Using VASP 6.6.1 with r2SCAN, minimum direct gap, surface energy, ionisation energy and mean nearest-neighbour distance were calculated for 9 films with (11-20) faces. The table gives the results.

\begin{tabular}{lrrrrrr}
\hline
crystal & crystal structure & film & minimum direct gap (eV) & surface energy (J/m²) & ionisation energy (eV) & mean nearest-neighbour distance (Å) \\
\hline
Al2GaN3(11-20) & P-3m1 & 5.8 Å & 0.564 & 2.810 & 4.81 & 1.908 \\
Al3In2P5(11-20) & R3m & 6.0 Å & 0.911 & 0.906 & 5.69 & 2.390 \\
Si3C(11-20) & P3m1 & 6.7 Å & 0.738 & 0.763 & 4.85 & 1.966 \\
MgS2(11-20) & R-3m & 7.9 Å & 1.696 & 0.657 & 5.41 & 2.225 \\
In4CdP4Se(11-20) & R3m & 8.4 Å & 1.545 & 0.632 & 5.52 & 2.524 \\
Al2GaSb3(11-20) & P3m1 & 8.7 Å & 1.387 & 0.613 & 4.99 & 2.654 \\
ZnCdTeSe(11-20) & R3m & 6.4 Å & 1.952 & 0.358 & 5.68 & 2.509 \\
MgCd2Te2Se(11-20) & P3m1 & 8.9 Å & 2.204 & 0.295 & 5.79 & 2.674 \\
CsClO3(11-20) & R3m & 9.5 Å & 5.890 & 0.184 & 6.65 & 1.826 \\
\hline
\end{tabular}

The ionisation energy ranges from 4.81 eV for Al2GaN3(11-20) to 6.65 eV for CsClO3(11-20). Crystals with a larger minimum direct gap mostly have a higher ionisation energy as well, though not in every case. MgS2(11-20) and Al3In2P5(11-20) go against this: MgS2(11-20) has the larger minimum direct gap (1.696 eV against 0.911 eV), yet its ionisation energy is lower, 5.41 eV against 5.69 eV.